The following table presents the volume per atom and density of 16 elemental crystals, as calculated with LDA+SOC using the unnamed code.

| crystal | structure | volume per atom (Å³) | density (g/cm³) |
|---|---|---|---|
| Pb | diamond | 40.07 | 8.6 |
| W | fcc | 15.72 | 19.4 |
| Ga | P2_1/m | 17.37 | 6.7 |
| Au | bcc | 16.49 | 19.8 |
| Re | bcc | 14.48 | 21.4 |
| Ta | fcc | 17.72 | 17.0 |
| La | bcc | 33.13 | 7.0 |
| Ir | hcp | 13.95 | 22.9 |
| Ta | hcp | 17.65 | 17.0 |
| Pb | fcc | 29.04 | 11.8 |
| Au | diamond | 26.03 | 12.6 |
| Au | Pm-3m | 18.81 | 17.4 |
| Re | fcc | 14.41 | 21.5 |
| Au | hcp | 16.46 | 19.9 |
| Tc | fcc | 13.84 | 11.6 |
| Ir | fcc | 13.84 | 23.1 |

Of all the entries, Ir (fcc) shows the highest density (23.1 g/cm³), while Ga shows the lowest density (6.7 g/cm³). In general, the volume per atom tends to be smaller where the density is higher. A counterexample is provided by Au (bcc) and Tc. With a density of 19.8 g/cm³, Au (bcc) exceeds the 11.6 g/cm³ of Tc in this respect, yet its volume per atom is larger: 16.49 Å³, as opposed to 13.84 Å³ for Tc. Au (bcc) occupies more volume per atom than Tc and is nevertheless denser. The explanation lies in the mean atomic mass, which is 197.0 u for Au (bcc) and 97.0 u for Tc, since density is the ratio of mean atomic mass to volume per atom. Another exception concerns Pb (fcc), whose density of 11.8 g/cm³ is higher than the 6.7 g/cm³ of Ga, while its volume per atom of 29.04 Å³ is nonetheless larger than the 17.37 Å³ of Ga. Although Pb (fcc) has the larger volume per atom, it is the denser of the two, because its atoms are heavier on average: 207.2 u against 69.7 u for Ga. Since density equals the mean atomic mass divided by the volume per atom, this difference in mass accounts for the result. Although the density of Pb (fcc) (11.8 g/cm³) is close to that of Tc (11.6 g/cm³), the two crystals differ markedly in volume per atom: 29.04 Å³ against 13.84 Å³.